We calculated the formation energy and band gap of 10 crystals of space group Cmcm that contain aluminium with PBE, using GPAW. The results are shown in the table below. The column with the mean atomic mass is different from the others, because it depends only on the formula and not on any calculation.

| crystal | mean atomic mass (u) | formation energy (eV/atom) | band gap (eV) |
|---|---|---|---|
| YAlGe | 63 | −0.674 | 0.00 |
| Al2CoNi | 43 | −0.596 | 0.00 |
| MgAl2Cu | 35 | −0.188 | 0.00 |
| AlCl3 | 33 | −1.401 | 2.99 |
| YAl2N3 | 31 | −1.047 | 1.82 |
| MgAl2 | 26 | 0.006 | 0.00 |
| AlF3 | 21 | −3.488 | 7.50 |
| Al2O3 | 20 | −2.675 | 4.18 |
| Al2SiO5 | 20 | −2.763 | 5.38 |
| AlH3 | 8 | −0.006 | 2.85 |

Comparing any two crystals in the table, the one with the higher formation energy will usually have the smaller band gap. This is a general pattern rather than a rule without exceptions. AlH3 does not follow this pattern. Its formation energy of −0.006 eV/atom is higher than the −0.674 eV/atom of YAlGe, yet its band gap, 2.85 eV, is larger than that of YAlGe (0.00 eV).